Here we have 7 crystals of the CsCl type, and for each one the density and lattice parameter a were calculated with rev-vdW-DF2, using VASP 6.6.1.

| crystal | density (g/cm³) | a (Å) |
|---|---|---|
| YZn | 5.7 | 3.548 |
| AlCo | 6.3 | 2.836 |
| MgRh | 7.1 | 3.099 |
| TiMo | 7.7 | 3.144 |
| FeCo | 8.5 | 2.818 |
| ThLa | 9.3 | 4.045 |
| FePt | 14.9 | 3.035 |

As far as this table goes, the density and the lattice parameter a have no clear connection.